## Comparison of point defects in crystals that contain germanium by change in volume per atom, density of states near the Fermi level and distance to the site's neighbours

The table lists change in volume per atom, density of states near the Fermi level and distance to the site's neighbours for 10 point defects in crystals that contain germanium, calculated with PBE in the unnamed plane-wave code.

\begin{tabular}{lrrrrr}
\hline
crystal & crystal structure & defect & change in volume (\%) & DOS within 0.4 eV of the Fermi level (states/eV per atom) & mean distance to neighbours (Å) \\
\hline
WGe & P2\_13 & 6.25\% P & -0.487 & 0.61 & 2.84 \\
SiGe2Pb & Pmn2\_1 & 25\% Bi & 1.004 & 0.22 & 2.82 \\
Si5Ge3Sn6 & Cm & 16.7\% Sb & 0.620 & 0.25 & 2.82 \\
Ti3TaSi3Ge & Pmm2 & Ga-doped, cell of 32 atoms & -0.170 & 0.60 & 2.80 \\
Ta2NbGe6 & C222 & V-doped, cell of 36 atoms & -0.720 & 0.37 & 2.77 \\
HfGe2Sn & R3m & 12.5\% As & -0.628 & 0.29 & 2.68 \\
SiGe4Sn3 & P3m1 & Ga-doped, cell of 32 atoms & 0.413 & 0.13 & 2.58 \\
LaCu2Ge2 & I4/mmm & 25\% Si & -1.685 & 0.29 & 2.41 \\
Si2GeSnC2 & P3m1 & 16.7\% Bi & 1.538 & 0.13 & 2.40 \\
Si2GeC & Pmn2\_1 & 25\% B & 2.697 & 0.09 & 2.02 \\
\hline
\end{tabular}

- The density of states near the Fermi level is highest for WGe with 6.25% P, at 0.61 states/eV per atom, and lowest for Si2GeC with 25% B, at 0.09 states/eV per atom.
- Crystals with a larger change in volume per atom tend to have a lower density of states near the Fermi level.
- Exceptions exist, among them WGe with 6.25% P and LaCu2Ge2 with 25% Si. The change in volume per atom of WGe with 6.25% P is larger (-0.487 % versus -1.685 %), while its density of states near the Fermi level is higher (0.61 states/eV per atom versus 0.29 states/eV per atom).
- Ga-doped Ti3TaSi3Ge and HfGe2Sn with 12.5% As likewise go against the tendency. The change in volume per atom of Ga-doped Ti3TaSi3Ge is larger (-0.170 % against -0.628 %), while its density of states near the Fermi level is higher (0.60 states/eV per atom against 0.29 states/eV per atom for HfGe2Sn with 12.5% As).
- Crystals that contain tin (4 in the table) average 0.20 states/eV per atom in density of states near the Fermi level, against 0.36 states/eV per atom for the others.